Listed are 12 crystals that contain aluminium together with their longitudinal speed of sound, transverse speed of sound, formation energy and maximum zone-centre phonon frequency without LO shift. The values were calculated in UPET with PET-OMAD-S.

| crystal | structure | longitudinal speed of sound (km/s) | transverse speed of sound (km/s) | formation energy (eV/atom) | max. phonon at Γ, no LO shift (cm⁻¹) |
|---|---|---|---|---|---|
| AlCuAg | half-Heusler | 4.0 | 1.15 | 0.1092 | 243 |
| AlCd2AgSe4 | I-42m | 3.8 | 1.77 | −0.5675 | 339 |
| AlCu2Ag2 | I4mm | 4.3 | 1.86 | −0.0541 | 279 |
| CaAl2Ga2 | P-3m1 | 4.4 | 2.18 | −0.1789 | 258 |
| Mg2AlCuSe4 | I-42m | 4.5 | 2.20 | −0.8920 | 341 |
| AlIn2SbAs2 | Imm2 | 4.1 | 2.23 | −0.1823 | 324 |
| Al2Ga2SbN3 | Cm | 5.5 | 3.00 | −0.4298 | 850 |
| Al2Cu | antifluorite | 6.4 | 3.59 | −0.1755 | 283 |
| LaSc2AlN4 | P2/m | 7.1 | 3.92 | −1.3450 | 658 |
| YAl2InN4 | P2/m | 7.7 | 4.49 | −0.9697 | 650 |
| Li3Al2 | R-3m | 7.2 | 4.52 | −0.1768 | 381 |
| ScAlGa2N4 | Cmmm | 8.3 | 4.90 | −0.9253 | 651 |

The transverse speed of sound and the longitudinal speed of sound tend to increase together: where the transverse speed of sound is higher, the longitudinal speed of sound is mostly higher too. One departure from this pattern concerns AlIn2SbAs2 and CaAl2Ga2. The transverse speed of sound of AlIn2SbAs2 is higher (2.23 km/s against 2.18 km/s), while its longitudinal speed of sound is lower (4.1 km/s against 4.4 km/s). A mean transverse speed of sound of 1.59 km/s is found for the 3 entries that contain silver, compared with 3.45 km/s for the rest of the table.